# Calculated formation energy, band gap and mean nearest-neighbour distance for crystals that contain oxygen

In this experiment 7 crystals that contain oxygen were calculated with PBEsol in VASP, and their formation energy, band gap and mean nearest-neighbour distance are set out below.

```
crystal     structure  formation energy (eV/atom)  band gap (eV)  mean nearest-neighbour distance (Å)
InCuO          P4_322                      -0.454           0.00                                1.994
MoSe2O9          Cmmm                      -0.772           0.00                                1.817
Ba2FeSnO6        Pmmm                      -2.133           0.00                                2.116
HfTiFeNiO6         R3                      -2.304           0.00                                1.964
Ba2FeMoO6      P4/mmm                      -2.353           0.00                                2.110
CuScO2       P6_3/mmc                      -2.436           2.35                                1.890
ScInB2O6          R-3                      -2.625           4.08                                1.536
```

The band gap and the mean nearest-neighbour distance broadly run against each other: crystals whose band gap is larger mostly have a smaller mean nearest-neighbour distance. The tendency fails for CuScO2 relative to MoSe2O9: the band gap is larger for CuScO2 (2.35 eV, as against 0.00 eV), whereas the mean nearest-neighbour distance is larger (1.890 Å, as against 1.817 Å). Ba2FeSnO6 shows the largest mean nearest-neighbour distance in the table (2.116 Å), ScInB2O6 the smallest (1.536 Å).

It is common for PBEsol to give band gaps below the measured values.